# Calculated mean nearest-neighbour distance, density and formation energy for crystals of space group P6_3

Below are the mean nearest-neighbour distance, density and formation energy for 9 crystals of space group P6_3, calculated with SevenNet-l3i5 as implemented in SevenNet.

```
crystal   mean nearest-neighbour distance (Å)  density (g/cm³)  formation energy (eV/atom)
KScSiO4                                1.8679             2.39                      −2.883
KAlSiO4                                1.8457             2.50                      −2.800
RbAlSiO4                               1.8608             3.10                      −2.789
CsAlSiO4                               1.8730             3.60                      −2.777
NaAlSiO4                               1.7634             2.34                      −2.725
AlTlSiO4                               1.8597             4.90                      −2.505
KGaSiO4                                1.8563             3.09                      −2.346
AlI3O9                                 1.8428             4.76                      −0.859
GaI3O9                                 1.8501             4.91                      −0.631
```

The density is highest for GaI3O9, at 4.91 g/cm³, and lowest for NaAlSiO4, at 2.34 g/cm³. Crystals with a higher density tend to have a higher formation energy as well, though the trend is not strict. This does not hold for KAlSiO4 and NaAlSiO4: the density of KAlSiO4 is higher (2.50 g/cm³ compared with 2.34 g/cm³), but its formation energy is lower, −2.800 eV/atom against −2.725 eV/atom. Likewise, the density of CsAlSiO4 is higher than that of KGaSiO4 (3.60 g/cm³ compared with 3.09 g/cm³), although its formation energy (−2.777 eV/atom) is lower than the −2.346 eV/atom found for KGaSiO4. Despite a very similar density, 4.90 g/cm³ and 4.91 g/cm³, the formation energy of AlTlSiO4 (−2.505 eV/atom) is clearly different from that of GaI3O9 (−0.631 eV/atom).